This brief covers 6 crystals of space group I4/mmm. The mean nearest-neighbour distance, Fermi velocity, minimum optical phonon frequency and maximum zone-centre phonon frequency without LO shift in the table come from my HSEsol calculations in the unnamed plane-wave code.

| crystal | mean nearest-neighbour distance (Å) | mean Fermi velocity (×10⁵ m/s) | min. optical phonon at Γ (cm⁻¹) | max. phonon at Γ, no LO shift (cm⁻¹) |
|---|---|---|---|---|
| RuMo2 | 2.635 | 5.64 | −46.0 | 299.34 |
| Nb2Ru | 2.732 | 5.61 | 161.6 | 282.36 |
| V2In | 2.589 | 5.50 | 170.2 | 329.59 |
| Ta2Ru | 2.735 | 4.90 | 158.5 | 217.42 |
| V2Ga | 2.525 | 4.72 | 216.6 | 310.63 |
| V2Al | 2.529 | 4.62 | 290.8 | 362.82 |

The maximum zone-centre phonon frequency without LO shift and the mean nearest-neighbour distance tend to move in opposite directions in this table. Compare V2In with V2Ga: V2In has the higher maximum zone-centre phonon frequency without LO shift (329.59 cm⁻¹ versus 310.63 cm⁻¹), but a mean nearest-neighbour distance (2.589 Å) that is larger than that of V2Ga (2.525 Å). Of all entries, Ta2Ru shows the largest mean nearest-neighbour distance, 2.735 Å. At the other end is V2Ga, with 2.525 Å. Replacing one element by the next in its group does not move the mean nearest-neighbour distance in a single direction: V2Al 2.529 Å, V2Ga 2.525 Å, V2In 2.589 Å. I list imaginary phonon frequencies as negative values. Any negative entry therefore means the structure is not stable as given.